**Table of densities for crystals that contain carbon**

I ran GFN1-xTB calculations in tblite for 15 crystals that contain carbon, and the table gives their densities. The mean atomic mass column is derived from the formulas, not from the calculations.

| crystal | structure | density (g/cm³) | mean atomic mass (u) |
|---|---|---|---|
| Si5C2 | Imma | 2.0 | 23 |
| SiC | Pmma | 2.9 | 20 |
| Si20Sn3C | P3m1 | 3.0 | 39 |
| Si4Ge4SnC | R3m | 4.2 | 53 |
| GeC7 | Cm | 4.5 | 20 |
| Si2Ge3Sn2C | R3m | 5.0 | 65 |
| Ge11C | P3m1 | 5.0 | 68 |
| Ti2CN | Pmmm | 5.3 | 30 |
| Ti2CN | Cm | 5.3 | 30 |
| Si2Ge4Sn3C | Imm2 | 5.3 | 71 |
| Ti4CN3 | P4/mmm | 5.4 | 31 |
| Ti5CN4 | I4/m | 5.5 | 31 |
| V2C | Fd-3m | 5.8 | 38 |
| SiGe3C4 | Pm-3m | 6.0 | 37 |
| Ti4MoCN4 | Imm2 | 6.3 | 36 |

There is no clear trend linking the density to the mean atomic mass in these results.